# Calculated Poisson's ratio and longitudinal speed of sound for crystals of space group Pm

We have now calculated the Poisson's ratio and longitudinal speed of sound for 18 crystals of space group Pm, using PET-OMat-S in UPET 0.3.1, and the results are collected in the table.

| crystal | Poisson's ratio | longitudinal speed of sound (km/s) |
|---|---|---|
| ScAlB2N4 | 0.3461 | 8.806 |
| Hf3W3Mo2N8 | 0.2497 | 6.552 |
| Ta2WCN2 | 0.2786 | 6.101 |
| Zr2Ni4PdIrSi8 | 0.3319 | 5.657 |
| Fe2TeSe3 | 0.2400 | 5.641 |
| Si3Ge8C | 0.2264 | 5.472 |
| Pt2Ru2Si3Ge | 0.3009 | 5.308 |
| Ni3IrSi2Ge2 | 0.3230 | 5.275 |
| Ta3NiSi4 | 0.3353 | 5.109 |
| Co2Cu3IrWMo | 0.3560 | 4.858 |
| Pd3Pt2RuSi3 | 0.3407 | 4.728 |
| Pd2Pt2Si3Ge | 0.3334 | 4.712 |
| Nb2Mo2Se3S3 | 0.2521 | 4.574 |
| Mn5Ni4Pt3 | 0.2575 | 4.384 |
| Mg2BeCd2HgSe6 | 0.3388 | 3.743 |
| Cd3Ni3S4 | 0.3685 | 3.687 |
| Ba2Mg3ZrHfCo2 | 0.2797 | 3.480 |
| Cs4Sn3PbI12 | 0.2925 | 1.846 |

The longitudinal speed of sound and the Poisson's ratio don't seem to be connected in any clear way here. Compare Zr2Ni4PdIrSi8 and Fe2TeSe3. Their longitudinal speed of sound values, 5.657 km/s and 5.641 km/s, are nearly equal, whereas their Poisson's ratio values, 0.3319 and 0.2400, are clearly apart. The 3 crystals that contain nitrogen have a mean longitudinal speed of sound of 7.153 km/s, compared with 4.565 km/s for the rest. The longitudinal speed of sound is highest for ScAlB2N4 and lowest for Cs4Sn3PbI12, with values of 8.806 km/s and 1.846 km/s.